Computed density of states near the Fermi level and substitution energy, bismuth-doped crystals

The table lists density of states near the Fermi level and substitution energy for 21 bismuth-doped crystals, calculated with PBE in CP2K 2026.2.

```
crystal      crystal structure                                                               defect  DOS within 0.4 eV of the Fermi level (states/eV per atom)  substitution energy (eV)
WMo3Si4Ge4                P4mm                                           Bi-doped, cell of 24 atoms                                                       0.24                       3.6
Si2GeC                      Cm                                           Bi-doped, cell of 32 atoms                                                       0.15                       2.0
ZnCu5Te2S4                P3m1                                           Bi-doped, cell of 36 atoms                                                       0.40                       0.5
Mo3Si                    Pm-3n                                           Bi-doped, cell of 32 atoms                                                       0.50                       3.9
WMoTe4                       –                                    Bi-doped, sheet, cell of 36 atoms                                                       0.35                       2.5
TaNbC2                   P-3m1                                           Bi-doped, cell of 32 atoms                                                       0.34                       7.0
Zr2TiN3                 I4/mmm                                           Bi-doped, cell of 30 atoms                                                       0.37                       8.0
ReMoTe2S2                 Imm2                                           Bi-doped, cell of 24 atoms                                                       0.46                       2.1
Ti3Sb                    Pm-3n                                           Bi-doped, cell of 32 atoms                                                       1.52                       1.0
Re2PbO6                   R-3m                                           Bi-doped, cell of 27 atoms                                                       0.34                       2.3
CoPtO2                    R-3m                                           Bi-doped, cell of 28 atoms                                                       0.41                       3.6
Zr4Pt3RuSi4                 Pm                                           Bi-doped, cell of 24 atoms                                                       0.47                       2.9
NbN                  NiAs type                                           Bi-doped, cell of 36 atoms                                                       0.25                       6.9
Si4Ge3C                   Amm2                                           Bi-doped, cell of 32 atoms                                                       0.14                      -0.4
TiMoN2                     P-6                                           Bi-doped, cell of 36 atoms                                                       0.22                       5.8
ZrHfCN                  P4/mmm                                           Bi-doped, cell of 32 atoms                                                       0.22                       7.0
CaPd2Ge2                I4/mmm  Bi-doped, −1.5% biaxial strain in the (001) plane, cell of 25 atoms                                                       0.53                       1.0
ZrHfTiN3                  P3m1                                           Bi-doped, cell of 24 atoms                                                       0.35                       7.6
TaSiC2                    P3m1                                           Bi-doped, cell of 36 atoms                                                       0.29                       4.0
CoNi3Si8                 Pm-3m                                           Bi-doped, cell of 24 atoms                                                       0.28                       3.4
AuPtSn4                   R-3m                                           Bi-doped, cell of 24 atoms                                                       0.48                       0.4
```

This table shows no consistent relation between the density of states near the Fermi level and the substitution energy. The substitution energy is highest for Bi-doped Zr2TiN3 and lowest for Bi-doped Si4Ge3C, at 8.0 eV and -0.4 eV.

All defects are taken as neutral. Energies refer to exchange of atoms with the pure elements.